For 6 crystals of space group P-6m2, density of states near the Fermi level and maximum atomic spin moment were calculated with optB88-vdW, using SIESTA. The table gives the results. Before these calculations, all structures had been relaxed with PBE+D3(BJ).

```
crystal    DOS within 0.2 eV of the Fermi level (states/eV per atom)  max. spin moment of an atom (μB)
ReWSe4                                                          0.61                             0.000
VWS4                                                            0.38                             0.584
VInSe2S2                                                        0.66                             0.596
VMoSe2S2                                                        0.39                             0.691
VWSe2S2                                                         0.40                             0.710
VInTe2Se2                                                       0.59                             1.319
```

Sorting by density of states near the Fermi level does not bring out any clear order in maximum atomic spin moment. The density of states near the Fermi level ranges from 0.38 states/eV per atom for VWS4 to 0.66 states/eV per atom for VInSe2S2.